Elastic constant C11, elastic constant C13 and transverse speed of sound in a set of crystals that contain gadolinium

The table below lists the elastic constant C11, elastic constant C13 and transverse speed of sound of 8 crystals that contain gadolinium, all calculated with PET-OMat-S in UPET 0.3.1.

<table>
<tr><th>crystal</th><th>structure</th><th>C11 (GPa)</th><th>C13 (GPa)</th><th>transverse speed of sound (km/s)</th></tr>
<tr><td>GdCrGe3</td><td>P6_3/mmc</td><td>178.15</td><td>63.2</td><td>2.4</td></tr>
<tr><td>GdNiSi</td><td>P4/nmm</td><td>155.32</td><td>72.2</td><td>2.5</td></tr>
<tr><td>Gd2O3</td><td>P-4m2</td><td>171.63</td><td>54.1</td><td>2.4</td></tr>
<tr><td>GdLuTe2</td><td>R-3m</td><td>82.82</td><td>55.5</td><td>1.6</td></tr>
<tr><td>NaGdInHg</td><td>P4/nmm</td><td>66.84</td><td>31.4</td><td>1.5</td></tr>
<tr><td>GdYPt2Pb2</td><td>R3m</td><td>97.73</td><td>72.2</td><td>1.1</td></tr>
<tr><td>GdPt5</td><td>P6/mmm</td><td>265.25</td><td>120.4</td><td>2.1</td></tr>
<tr><td>Gd2AgGe2</td><td>P4/mbm</td><td>88.60</td><td>52.3</td><td>2.1</td></tr>
</table>

If we compare the elastic constant C11 with the elastic constant C13, we find that the two rise together for the most part. Gd2O3 does not fit this tendency: its elastic constant C11 is higher than that of GdYPt2Pb2 (171.63 GPa against 97.73 GPa), yet its elastic constant C13 is lower (54.1 GPa against 72.2 GPa). The elastic constant C13 spans from 31.4 GPa for NaGdInHg up to 120.4 GPa for GdPt5.